This table gives the maximum atomic spin moment and distance to the site's neighbours of 10 point defects in crystals that contain selenium as calculated with rev-vdW-DF2 in VASP.

```
crystal,crystal structure,defect,max. spin moment of an atom (μB),mean distance to neighbours (Å)
GeSb2Se4,–,"6.25% As, sheet",0.1,2.765
GeSnSe2,Pmn2_1,25% Al,0.1,2.492
Ge4Se3S,Pm,12.5% Al,0.2,2.511
Sn4SeS7,P3m1,"P-doped, cell of 36 atoms",0.2,2.610
Hf2Se3S,P3m1,"Nb-doped, cell of 24 atoms",0.5,2.579
VWSe2S2,P3m1,25% P,0.7,2.323
VSnSe2S2,P-3m1,"Al-doped, cell of 24 atoms",1.0,2.433
WMoTe2Se2,Pm,"Fe-doped, cell of 24 atoms",1.4,2.525
WSe2,P6_3/mmc,"12.5% Fe, +4.5% biaxial strain in the (0001) plane",1.7,2.482
Bi2Se,P-3m1,12.5% Fe,2.4,2.745
```

Averaged over the 3 crystals that contain germanium, the maximum atomic spin moment is 0.1 μB, and over the remaining ones it is 1.1 μB. Between the maximum atomic spin moment and the distance to the site's neighbours, no consistent trend can be seen here.